# Results for maximum zone-centre phonon frequency without LO shift, elastic constant C13 and elastic constant C33 of crystals that contain sodium

For 20 crystals that contain sodium, the maximum zone-centre phonon frequency without LO shift, elastic constant C13 and elastic constant C33 were calculated with PET-OMAD-S in UPET, and the results are collected in the following table.

| crystal | max. phonon at Γ, no LO shift (cm⁻¹) | C13 (GPa) | C33 (GPa) |
|---|---|---|---|
| NaN3 (R-3m) | 2196.09 | 20.38 | 88.29 |
| NaNO3 (R-3c) | 1393.20 | 17.33 | 33.73 |
| NaBSe2 (P3m1) | 738.47 | 23.84 | 112.87 |
| NaLiS2 (P6_3/mmc) | 468.48 | 15.22 | 65.59 |
| NaPdPSe4 (I4/mcm) | 446.94 | 8.36 | 109.12 |
| NaGaS2 (I-42d) | 366.27 | 29.12 | 29.71 |
| NaGaSnS4 (I-4) | 359.01 | 16.47 | 20.21 |
| NaLi2Ga2 (I4/mmm) | 356.16 | 13.86 | 44.36 |
| NaLiTe (P4/nmm) | 354.06 | 15.06 | 40.49 |
| Na3SbS3 (R3c) | 326.35 | 15.55 | 32.79 |
| NaMg2AlTe4 (I-42m) | 306.71 | 26.74 | 32.28 |
| NaCdP (P6_3mc) | 271.48 | 2.61 | 47.07 |
| Na2Mg5Sn3 (I4/mmm) | 260.35 | 22.07 | 42.87 |
| NaBiS2 (R-3m) | 257.58 | 25.05 | 60.64 |
| NaLaS2 (R-3m) | 246.28 | 48.49 | 83.44 |
| Na5ICl4 (P4/mmm) | 241.23 | 3.85 | 67.90 |
| Na4MgAg (I422) | 223.77 | 9.43 | 36.15 |
| NaYSe2 (R-3m) | 213.68 | 20.26 | 57.46 |
| NaBiSe2 (R-3m) | 164.45 | 23.48 | 52.53 |
| BaNa2 (P6_3/mmc) | 144.48 | 4.53 | 10.51 |

Within this set of crystals, the maximum zone-centre phonon frequency without LO shift shows no evident dependence on the elastic constant C33. The highest maximum zone-centre phonon frequency without LO shift in the table is found for NaN3 (2196.09 cm⁻¹), and the lowest maximum zone-centre phonon frequency without LO shift for BaNa2 (144.48 cm⁻¹).